**Work function and density of states near the Fermi level of films with (010) faces**

Calculations with LDA, run in CP2K, supply the work function and density of states near the Fermi level of the 12 films with (010) faces in the table. Before these calculations, the crystal structures had been relaxed with PBE.

```
crystal,crystal structure,film,work function (eV),DOS within 0.2 eV of the Fermi level (states/eV per atom)
Ca2AgSi(010),Amm2,5.9 Å,3.08,0.68
La2CdSi(010),Amm2,6.8 Å,3.23,1.16
ZrTi3N4(010),C2/m,7.7 Å,3.36,0.53
ZrTiN(010),Cmmm,7.7 Å,3.63,1.02
Mo2AsP(010),Pmc2_1,6.4 Å,3.78,0.69
Zr3TiN2(010),Amm2,3.8 Å,3.82,0.89
TiNiGe2(010),Pmn2_1,11.8 Å,4.01,0.59
TiAl6Mo(010),C2/m,5.7 Å,4.53,0.64
MnNiP(010),Pnma,5.2 Å,4.59,0.64
Si3Ge5C2(010),Cm,5.5 Å,4.63,0.35
Ni3Te2(010),P2_1/m,7.6 Å,4.81,1.08
CuAgO2(010),C2/m,7.1 Å,5.49,0.70
```

Across the table, the work function and the density of states near the Fermi level appear unrelated. Si3Ge5C2(010) has the lowest density of states near the Fermi level of the set and La2CdSi(010) the highest, with 0.35 states/eV per atom and 1.16 states/eV per atom.